Density and elastic constant C33 across crystals that contain zirconium

Below are 10 crystals that contain zirconium with their density and elastic constant C33, each calculated with PET-OMAD-S using UPET.

\begin{tabular}{lrrr}
\hline
crystal & structure & density (g/cm³) & C33 (GPa) \\
\hline
ZrBe12 & I4/mmm & 2.8 & 249.0 \\
Na2ZrMoO6 & R3 & 4.5 & 182.8 \\
ZrTi4N5 & R-3m & 6.0 & 416.3 \\
Zr4Bi4C & I4/mmm & 7.1 & 118.6 \\
Zr3As & P6\_3/mmc & 7.4 & 180.2 \\
ZrW3Si7Ge & I4mm & 8.9 & 405.5 \\
ZrHfTiN3 & I4mm & 9.1 & 477.9 \\
ZrHfTiN3 & P3m1 & 9.2 & 381.6 \\
Zr2AlRh4Bi & R-3m & 10.3 & 168.4 \\
ZrHf2CN2 & P3m1 & 11.4 & 398.6 \\
\hline
\end{tabular}

The elastic constant C33 is highest for ZrHfTiN3 (I4mm) (477.9 GPa) and lowest for Zr4Bi4C (118.6 GPa). Elastic constant C33 and density show no clear relation in this table. Mean elastic constant C33: 418.6 GPa for the 4 crystals that contain nitrogen, 217.4 GPa for the rest.